Computed values of effective electron mass, density and effective hole mass for crystals of space group Cm

Values of effective electron mass, density and effective hole mass are given for 17 crystals of space group Cm. All were obtained from r2SCAN calculations performed with the unnamed plane-wave code.

```
crystal        electron mass (mₑ)  density (g/cm³)  hole mass (mₑ)
AlIn5As2P4                   0.08             4.72           0.182
ZnCdHg4S6                    0.06             6.57           0.159
Cd3TeSeS                     0.11             5.38           0.288
Zn4Cd2Te2SeS3                0.14             5.10           0.302
Zn4TeSe2S                    0.15             5.16           0.287
In4Br3Cl                     0.26             4.77           0.373
AlGaIn2Se6                   0.15             5.39           0.926
AlGa3B2P6                    0.37             3.57           0.271
Y7AlN8                       0.52             4.83           0.488
Al2GaInN4                    0.22             5.15           0.619
HfSnS4                       0.43             4.56           1.389
ZnGaCuS3                     0.18             4.31           0.518
Na4Mg4Sb3P                   0.16             2.67           0.332
Cd2TeSe                      0.09             5.61           0.250
Zn3Ga3SbAs2S3                0.15             4.80           0.182
ZnBe2CdSe4                   0.19             5.04           0.402
Al6As3P2N                    0.24             3.27           0.402
```

A larger effective hole mass tends to accompany a larger effective electron mass, though not in every case. AlGaIn2Se6 departs from this tendency: its effective hole mass is larger than that of AlGa3B2P6 (0.926 mₑ against 0.271 mₑ), yet its effective electron mass is smaller (0.15 mₑ against 0.37 mₑ). The largest and smallest values of the effective hole mass are those of HfSnS4 (1.389 mₑ) and ZnCdHg4S6 (0.159 mₑ).